## Poisson's ratio and elastic constant C11 computed for crystals that contain cobalt

The table lists Poisson's ratio and elastic constant C11 for 8 crystals that contain cobalt, calculated with MEAM in LAMMPS.

| crystal | Poisson's ratio | C11 (GPa) |
|---|---|---|
| MnCo (CsCl type) | 0.4135 | 181 |
| Fe3CoNi2 (P4/mmm) | 0.3445 | 336 |
| Mn2Co3Ni3 (P-4m2) | 0.3253 | 251 |
| FeCo8Ni3 (P-31m) | 0.3203 | 334 |
| Co5Cu (P-6m2) | 0.3195 | 317 |
| Co7Ni (Fm-3m) | 0.3076 | 309 |
| CoNi4 (I4/m) | 0.2943 | 297 |
| Al5CoNi4 (P4/mmm) | 0.2871 | 232 |

The Poisson's ratio and the elastic constant C11 do not follow each other in any clear way here. Fe3CoNi2 has the highest elastic constant C11 in the table, 336 GPa, and MnCo the lowest, 181 GPa. Mn2Co3Ni3: Poisson's ratio 0.3253, elastic constant C11 251 GPa. FeCo8Ni3: Poisson's ratio 0.3203, elastic constant C11 334 GPa. Close in Poisson's ratio, far apart in elastic constant C11.